## Comparing lattice thermal conductivity at 300 K, lattice parameter c and mean nearest-neighbour distance across crystals of space group P-31m

The table gives calculated values for 9 crystals of space group P-31m. It shows the lattice thermal conductivity at 300 K, lattice parameter c and mean nearest-neighbour distance. We used PET-OMat-S in UPET 0.3.1 for all of them.

```
crystal,lattice thermal conductivity at 300 K (W/(m K)),c (Å),mean nearest-neighbour distance (Å)
CdSb2O6,6.91,4.93,2.06
CdAs2O6,8.80,4.98,1.92
CdP2O6,14.07,5.01,1.79
CaSb2O6,10.09,5.11,2.07
HgAs2O6,6.42,5.11,1.93
CaAs2O6,12.31,5.15,1.93
SrBi2O6,4.59,5.45,2.20
SrSb2O6,8.19,5.46,2.08
PbSb2O6,4.65,5.48,2.09
```

Of all the crystals, CdP2O6 has the highest lattice thermal conductivity at 300 K (14.07 W/(m K)). SrBi2O6 has the lowest lattice thermal conductivity at 300 K (4.59 W/(m K)). The lattice thermal conductivity at 300 K and the mean nearest-neighbour distance tend to move in opposite directions. A crystal with a higher lattice thermal conductivity at 300 K usually has a smaller mean nearest-neighbour distance. An exception is CaSb2O6. Its lattice thermal conductivity at 300 K is higher than that of HgAs2O6, at 10.09 W/(m K) against 6.42 W/(m K). Its mean nearest-neighbour distance is larger, though, at 2.07 Å against 1.93 Å.